Calculated shear modulus, c-axis Drude plasma energy and maximum zone-centre phonon frequency without LO shift of crystals that contain cobalt

The table below lists the shear modulus, c-axis Drude plasma energy and maximum zone-centre phonon frequency without LO shift of 9 crystals that contain cobalt, which I calculated with PBEsol in VASP 6.6.1.

| crystal | structure | shear modulus (GPa) | c-axis Drude plasma energy (eV) | max. phonon at Γ, no LO shift (cm⁻¹) |
|---|---|---|---|---|
| HfCo2Si2 | I4/mmm | 115 | 5.66 | 535.9 |
| TiAlCoPt | P4mm | 34 | 2.55 | 397.7 |
| Al3CoNiRu | P3m1 | 99 | 4.34 | 380.0 |
| TiAlCo | I4mm | 75 | 3.74 | 355.6 |
| CoMo2 | I4/mcm | 118 | 4.62 | 333.5 |
| FeCoNi | P3m1 | 61 | 5.18 | 285.2 |
| CoTe | NiAs type | 59 | 5.04 | 243.9 |
| In2Co | I4/mcm | 47 | 4.09 | 238.3 |
| NbCoRu2 | P4/mmm | 134 | 6.63 | 231.2 |

The lowest c-axis Drude plasma energy in this set is that of TiAlCoPt (2.55 eV), and the highest is that of NbCoRu2 (6.63 eV). Crystals with a higher c-axis Drude plasma energy tend to have a higher shear modulus as well, although the trend is not without exceptions. The tendency does not hold for FeCoNi and Al3CoNiRu. The c-axis Drude plasma energy of FeCoNi is higher (5.18 eV, against 4.34 eV for Al3CoNiRu). Its shear modulus is lower (61 GPa, against 99 GPa). The comparison of CoTe with TiAlCo gives another exception. The c-axis Drude plasma energy of CoTe, 5.04 eV, is higher than the 3.74 eV of TiAlCo, whereas the shear modulus of CoTe, 59 GPa, is lower than the 75 GPa of TiAlCo. Of the crystals in the table, 3 contain aluminium. Their mean c-axis Drude plasma energy is 3.54 eV, while that of the others is 5.20 eV.